### Calculated band gap, mean nearest-neighbour distance and density for crystals of space group I-4m2

The rows hold 17 crystals of space group I-4m2. Their band gap, mean nearest-neighbour distance and density are calculated values, obtained with optB88-vdW in SIESTA. The mean atomic mass is not a calculated result. It follows from the formula.

```
crystal     band gap (eV)  mean atomic mass (u)  mean nearest-neighbour distance (Å)  density (g/cm³)
ZrHfSi2O8             4.6                  37.8                               1.7266            5.678
ZrHfO4                3.9                  55.6                               2.0773            6.412
AlGa2N3               2.3                  34.7                               1.9422            5.027
TiSnO4                2.2                  38.4                               2.0053            4.808
LaTaO4                2.2                  64.0                               2.0507            6.436
HfTiO4                2.2                  48.4                               1.9949            6.226
Zn5SeS4               1.8                  53.4                               2.3839            4.205
Zn2CdSe2S             1.1                  72.2                               2.4496            5.055
KMg2AsS               1.1                  38.9                               2.5958            2.160
Zn5TeSe2S2            1.0                  67.7                               2.4656            4.748
Al3BiSb2              0.6                  88.9                               2.7310            4.666
Ga2InN3               0.5                  49.4                               2.0246            6.171
Sc2SnTe4              0.3                 102.7                               2.9196            5.371
SnPb                  0.0                 163.0                               3.1987            8.559
AlGa2Sb3              0.0                  88.6                               2.7085            4.808
In2CuAsTe2            0.0                 103.9                               2.6532            5.570
PbBi2Te4              0.0                 162.2                               3.1766            7.162
```

Mean nearest-neighbour distance and mean atomic mass go together, as a rule. A larger mean nearest-neighbour distance mostly comes with a higher mean atomic mass. KMg2AsS breaks the tendency. With 2.5958 Å, its mean nearest-neighbour distance is larger than the 2.0507 Å of LaTaO4. Its mean atomic mass of 38.9 u is lower than the 64.0 u of LaTaO4. The mean nearest-neighbour distance of SnPb is the largest here, at 3.1987 Å. That of ZrHfSi2O8 is the smallest, at 1.7266 Å.